**Defect formation energy and gap between filled and empty levels: sulfur vacancies**

Each of the 16 sulfur vacancies in this table has its defect formation energy and gap between filled and empty levels given, calculated with r2SCAN in VASP 6.6.1.

| crystal | crystal structure | defect | defect formation energy (eV) | gap between filled and empty levels (eV) |
|---|---|---|---|---|
| Cd3Se2S | Cm | S vacancy (site 1 of 2), cell of 35 atoms | 3.0 | 1.70 |
| Mg2SnS3 | Immm | S vacancy (site 2 of 2), cell of 29 atoms | 3.3 | 0.50 |
| Mg2TeS | P3m1 | S vacancy, cell of 35 atoms | 4.7 | 1.82 |
| CaLa2S4 | I-42d | S vacancy, cell of 27 atoms | 4.6 | 0.28 |
| ZnS | P6_3mc | S vacancy (site 2 of 3), cell of 35 atoms | 2.1 | 2.45 |
| CdS | wurtzite | S vacancy, cell of 35 atoms | 1.5 | 1.97 |
| SnSeS | Imma | S vacancy, cell of 23 atoms | 1.7 | 0.25 |
| YTlS2 | R-3m | S vacancy, cell of 27 atoms | 4.2 | 0.68 |
| Na2Cu4S3 | C2/m | S vacancy (site 3 of 3), cell of 35 atoms | 2.9 | 0.56 |
| LiGaS2 | Pna2_1 | S vacancy (site 1 of 2), cell of 31 atoms | 3.1 | 2.87 |
| Na3AgS2 | Ibam | S vacancy, cell of 23 atoms | 3.8 | 1.49 |
| Zn3Cd2Te2S3 | R3m | S vacancy (site 2 of 3), cell of 29 atoms | 3.3 | 0.84 |
| Zn2CdS3 | P3m1 | S vacancy (next to 3 Cd and 1 Zn), cell of 23 atoms | 2.4 | 1.96 |
| MgIn2S4 | spinel | S vacancy, cell of 27 atoms | 3.1 | 1.55 |
| Hf3SnSe2S6 | – | S vacancy (next to 2 Hf and 1 Sn), sheet, cell of 35 atoms | 1.7 | 0.73 |
| SnPb3S4 | P4/mmm | S vacancy (next to 5 Pb and 1 Sn), cell of 31 atoms | 2.3 | 0.00 |

No clear link between the gap between filled and empty levels and the defect formation energy shows up in these rows. If we group by whether the crystals contain tin, the 4 that do average 0.37 eV in gap between filled and empty levels, and the others 1.51 eV. All defects here are neutral. Their energies assume atoms are exchanged with the pure elements.